Results: maximum zone-centre phonon frequency without LO shift, formation energy and lattice parameter a for crystals of space group P-4m2 that contain selenium

This table holds the maximum zone-centre phonon frequency without LO shift, formation energy and lattice parameter a of 6 crystals of space group P-4m2 that contain selenium, calculated with LDA in CP2K.

```
crystal   max. phonon at Γ, no LO shift (cm⁻¹)  formation energy (eV/atom)  a (Å)
HgSnSe2                                 144.40                     -0.0706   4.44
ZnPbSe2                                 193.61                     -0.3583   4.16
ZnCdSe2                                 213.09                     -0.5953   4.09
InAgSe2                                 210.37                     -0.3520   4.19
Hg4Te3Se                                156.75                     -0.1516   4.52
ZnSnSe2                                 192.68                     -0.2675   4.12
```

On the whole, the lattice parameter a is larger where the formation energy is higher. An exception is HgSnSe2: its formation energy is higher than that of Hg4Te3Se (-0.0706 eV/atom against -0.1516 eV/atom), yet its lattice parameter a is smaller (4.44 Å against 4.52 Å). I split the table: the 3 crystals that contain zinc average 4.12 Å in lattice parameter a, the remaining ones 4.38 Å.